Minimum direct gap and electron affinity: values for films with (001) faces that contain iodine

This table collects calculated minimum direct gap and electron affinity for 16 films with (001) faces that contain iodine. All values come from r2SCAN calculations carried out in VASP.

| crystal | crystal structure | film | minimum direct gap (eV) | electron affinity (eV) |
|---|---|---|---|---|
| La3SiI5(001) | P-1 | 9.1 Å | 0.69 | 3.308 |
| TlI(001) | – | 8 Å, Tl at the surface | 3.49 | 2.540 |
| NaIO4(001) | I4_1/a | 8.8 Å | 2.94 | 5.769 |
| CsAg2I3(001) | – | 12 Å, Ag at the surface | 1.31 | 5.411 |
| KI(001) | – | 8 Å, K at the surface | 4.46 | 1.476 |
| RbI(001) | – | 8 Å, Rb at the surface | 4.51 | 1.328 |
| Cd2P3I(001) | C2/c | 3.7 Å | 1.65 | 3.471 |
| CsI3(001) | Pnma | 10.1 Å | 2.18 | 4.000 |
| InI(001) | Cmcm | 11.7 Å | 2.06 | 3.430 |
| AuTeI(001) | P2_1/c | 14.3 Å | 1.13 | 5.011 |
| CsK2I3(001) | – | 12 Å, K at the surface | 4.25 | 1.742 |
| CsRb2I3(001) | – | 12 Å, Rb at the surface | 4.38 | 1.504 |
| CsBaI3(001) | Pnma | 10.1 Å | 4.19 | 1.611 |
| CaI2(001) | Pnnm | 9.1 Å | 4.38 | 2.152 |
| CsI(001) | – | 12 Å, Cs at the surface | 4.53 | 1.136 |
| NaI(001) | rock salt | 12.8 Å | 4.56 | 1.702 |

Of the crystals listed, NaI(001) has the largest minimum direct gap, at 4.56 eV, and La3SiI5(001) the smallest, at 0.69 eV. As a rule, though not without exceptions, the crystals whose minimum direct gap is larger have the smaller electron affinity. The tendency does not hold for NaIO4(001) and La3SiI5(001). With a minimum direct gap of 2.94 eV, NaIO4(001) exceeds La3SiI5(001) (0.69 eV), while its electron affinity of 5.769 eV is larger than the 3.308 eV of La3SiI5(001).